## Band gap on the k-point mesh and volume per atom across a set of crystals of four elements

In VASP, with PBE+U, the band gap on the k-point mesh and volume per atom were calculated for 18 crystals of four elements, and the table reports the results. Zero stands for any gap under 0.1 eV.

```
crystal      structure  gap on the k-point mesh (eV)  volume per atom (Å³)
Rb4BaV5O15        C2/m                           0.0                 13.77
YMn4Cu3O12        Im-3                           0.0                 10.20
NaMnSiO4          Pnma                           0.4                 11.53
Li4FeOsO6           C2                           0.7                  9.29
Ba3Nb2MnO9       P-3m1                           1.7                 14.54
NiAg3B3O7          P-1                           0.9                 12.19
Cs3FeNi2F9    P6_3/mmc                           3.9                 16.29
KNaNiF5           C2/m                           2.4                 14.04
NaTl2CoF6          P-1                           1.5                 15.76
Cs2LiCoF6        P-3m1                           2.0                 17.90
MnCoNi4O8        F-43m                           0.0                 10.37
Rb2MgFe3F12       C2/m                           0.0                 16.11
RbK2MnF5        P4/mbm                           2.5                 19.26
RbCoW2O8          C2/m                           1.3                 18.77
TaCrAgO5          C2/c                           0.9                 14.15
K2Fe2Si2O7       P-31m                           0.2                 12.07
CrInTl2F6        Fm-3m                           2.3                 18.69
Ba2NiSn2O7          P1                           1.8                 18.66
```

The volume per atom and the band gap on the k-point mesh tend to rise together: crystals with a larger volume per atom mostly show a larger band gap on the k-point mesh. Compare Rb2MgFe3F12 and NiAg3B3O7. Although the volume per atom of Rb2MgFe3F12 is larger (16.11 Å³ against 12.19 Å³), its band gap on the k-point mesh (0.0 eV) is smaller than the 0.9 eV of NiAg3B3O7. A further case runs counter to this pattern. Of the two, RbCoW2O8 has the larger volume per atom (18.77 Å³, against 14.04 Å³ for KNaNiF5), and still its band gap on the k-point mesh is smaller, with 1.3 eV compared with 2.4 eV. The 7 crystals that contain fluorine have a mean band gap on the k-point mesh of 2.1 eV, the others one of 0.7 eV.